The table below lists the densities of states near the Fermi level of 11 crystals of space group I-4m2, calculated with PBE in FLEUR MaX-R8.1. Before these calculations, the structures had been relaxed with another method, PBEsol. The column with the mean atomic mass was not calculated in the simulations but taken from the formula of each crystal.

| crystal | DOS within 0.2 eV of the Fermi level (states/eV per atom) | mean atomic mass (u) |
|---|---|---|
| SiGe | 0.363 | 50.36 |
| ZrHf2TiN4 | 0.352 | 69.01 |
| GaGe | 0.446 | 71.18 |
| SrZnCuGe2 | 0.232 | 72.36 |
| SiSn | 0.399 | 73.40 |
| ZrTiSe4 | 0.236 | 75.83 |
| VWC | 0.662 | 82.26 |
| ZrHf2TaN4 | 0.350 | 85.65 |
| Cu2AgPt | 0.346 | 107.51 |
| SiPb | 0.463 | 117.64 |
| HgTe | 0.392 | 164.09 |

The density of states near the Fermi level does not follow the mean atomic mass in any clear way here. Look at the series SiGe 0.363 states/eV per atom, SiSn 0.399 states/eV per atom, SiPb 0.463 states/eV per atom. One element goes down its group from left to right, and the density of states near the Fermi level increases every time. The density of states near the Fermi level ranges from 0.232 states/eV per atom for SrZnCuGe2 to 0.662 states/eV per atom for VWC.